The table below gives the mean nearest-neighbour distance, product of resistivity and mean free path, c-axis Drude plasma energy and density for 6 crystals of space group P-6m2, all of them calculated with r2SCAN in the unnamed plane-wave code.

| crystal | mean nearest-neighbour distance (Å) | resistivity × mean free path (×10⁻¹⁶ Ω m²) | c-axis Drude plasma energy (eV) | density (g/cm³) |
|---|---|---|---|---|
| NbRuGe | 2.598 | 10.338 | 6.830 | 9.615 |
| TaRuGe | 2.594 | 9.862 | 7.008 | 12.867 |
| In2Ni3Pd | 2.544 | 11.929 | 3.234 | 8.823 |
| InCu2Ag | 2.533 | 9.489 | 7.244 | 8.188 |
| VRuGe | 2.529 | 8.943 | 6.197 | 8.909 |
| Ta2WCN2 | 2.187 | 35.522 | 0.745 | 15.038 |

Of the crystals in the table, Ta2WCN2 has the largest product of resistivity and mean free path, 35.522 ×10⁻¹⁶ Ω m², and VRuGe has the smallest, 8.943 ×10⁻¹⁶ Ω m². I observe a general tendency for the product of resistivity and mean free path to be smaller in crystals whose c-axis Drude plasma energy is higher, with some exceptions.

An exception is TaRuGe: its c-axis Drude plasma energy of 7.008 eV is higher than that of VRuGe (6.197 eV), but its product of resistivity and mean free path is larger, 9.862 ×10⁻¹⁶ Ω m² compared with 8.943 ×10⁻¹⁶ Ω m². Of the crystals in the table, 3 contain germanium. Their product of resistivity and mean free path averages 9.714 ×10⁻¹⁶ Ω m², against 18.980 ×10⁻¹⁶ Ω m² for all others.